# Calculated mean nearest-neighbour distance and elastic constant C44 for crystals of space group P3m1

Each of the 14 crystals of space group P3m1 in the table has its mean nearest-neighbour distance and elastic constant C44 listed, as calculated with r2SCAN in VASP 6.6.1.

| crystal | mean nearest-neighbour distance (Å) | C44 (GPa) |
|---|---|---|
| Hg4TeSe3 | 2.70 | 11.0 |
| Hg2SeS | 2.60 | 11.5 |
| Hg4SeS3 | 2.59 | 11.8 |
| Cd2HgTe3 | 2.84 | 12.1 |
| MgHg2Te2S | 2.65 | 12.1 |
| Cd2HgTeS2 | 2.60 | 12.4 |
| AlIn2Bi3 | 2.84 | 17.0 |
| In6SbAs5 | 2.66 | 23.8 |
| AlIn3As3N | 2.40 | 26.9 |
| Al2SbAs | 2.52 | 29.8 |
| SiSn | 2.53 | 32.8 |
| GaAlP2 | 2.36 | 43.6 |
| InBAsN | 1.85 | 43.7 |
| Si5C | 2.13 | 71.0 |

The elastic constant C44 ranges from 11.0 GPa for Hg4TeSe3 up to 71.0 GPa for Si5C. Crystals with a higher elastic constant C44 mostly have a smaller mean nearest-neighbour distance. An exception appears with AlIn2Bi3 (elastic constant C44 17.0 GPa, mean nearest-neighbour distance 2.84 Å) and Hg2SeS (elastic constant C44 11.5 GPa, mean nearest-neighbour distance 2.60 Å): the crystal with the higher elastic constant C44, AlIn2Bi3, has the larger mean nearest-neighbour distance. For GaAlP2 and InBAsN the elastic constant C44 is almost the same, 43.6 GPa and 43.7 GPa, but the mean nearest-neighbour distances differ clearly, at 2.36 Å and 1.85 Å. Averaged over the 6 crystals that contain mercury, the elastic constant C44 is 11.8 GPa, against 36.1 GPa for the rest.